The table lists Young's modulus and elastic constant C13 for 8 crystals that contain cadmium. All values were calculated with revPBE in SIESTA 5.4.2.

```
crystal    structure  Young's modulus (GPa)  C13 (GPa)
GaInCdSe4        I-4                     39         21
CdPbSe2         R-3m                     56         35
CdAg         WC type                     62         50
MgCd3Te4        P3m1                     28         18
CdPbTe2         R-3m                     46         29
MgCd3Se4        P3m1                     38         28
CdAu         WC type                     59         80
CdPd         WC type                     66         82
```

CdPd has the highest Young's modulus in the table, 66 GPa. MgCd3Te4 has the lowest Young's modulus, 28 GPa. Sort the rows by elastic constant C13, and the Young's modulus mostly rises along with it. MgCd3Se4 breaks the tendency. With 28 GPa, its elastic constant C13 is higher than the 21 GPa of GaInCdSe4. Its Young's modulus of 38 GPa is lower than the 39 GPa of GaInCdSe4.